**Computed lattice parameter a, band gap and effective electron mass of selected crystals of space group Fm-3m that contain chlorine**

The table below gives the lattice parameter a, band gap and effective electron mass of 7 crystals of space group Fm-3m that contain chlorine, calculated with LDA in VASP 6.6.1.

| crystal | a (Å) | band gap (eV) | electron mass (mₑ) |
|---|---|---|---|
| CsTlCl3 | 10.8113 | 0.4 | 0.211 |
| K2SnCl6 | 9.6532 | 2.1 | 0.365 |
| Tl2TeCl6 | 9.7439 | 2.1 | 0.421 |
| Li6CdCl8 | 10.0606 | 4.0 | 0.423 |
| K2TeCl6 | 9.7860 | 2.1 | 0.428 |
| Li6ZnCl8 | 9.9360 | 4.3 | 0.451 |
| CaLi6Cl8 | 10.1233 | 6.0 | 1.230 |

On the whole, the band gap and the effective electron mass rise together: a larger band gap mostly goes with a larger effective electron mass. For Li6CdCl8 and K2TeCl6, the relation is reversed. The band gap of Li6CdCl8 is larger (4.0 eV against 2.1 eV), but its effective electron mass is smaller (0.423 mₑ against 0.428 mₑ).